## Band gap and effective hole mass of crystals of space group P2/m

I calculated band gap and effective hole mass for 8 crystals of space group P2/m with LDA, using FLEUR. The results are collected in the table below. Before these calculations, I had relaxed the crystal structures with PBEsol.

| crystal | band gap (eV) | hole mass (mₑ) |
|---|---|---|
| NaLaMg4Sb4 | 0.53 | 0.249 |
| NaLaMg4As4 | 0.85 | 0.269 |
| NaLaMg4Bi4 | 0.50 | 0.288 |
| NaLaMg4P4 | 0.92 | 0.357 |
| Sc3AlInN5 | 0.88 | 0.460 |
| Y2AlInN4 | 1.43 | 0.793 |
| La4SeSO4 | 2.54 | 1.199 |
| Na4MgCdCl8 | 3.78 | 1.494 |

Of all the crystals, Na4MgCdCl8 has the largest effective hole mass, at 1.494 mₑ, and NaLaMg4Sb4 has the smallest, at 0.249 mₑ. The band gap and the effective hole mass tend to rise together: a larger band gap usually comes with a larger effective hole mass.

An exception is NaLaMg4Sb4: its band gap (0.53 eV) is larger than that of NaLaMg4Bi4 (0.50 eV), yet its effective hole mass (0.249 mₑ) is smaller than that of NaLaMg4Bi4 (0.288 mₑ). For the 5 crystals that contain lanthanum, the effective hole mass averages 0.472 mₑ. For all other crystals in the table it averages 0.916 mₑ.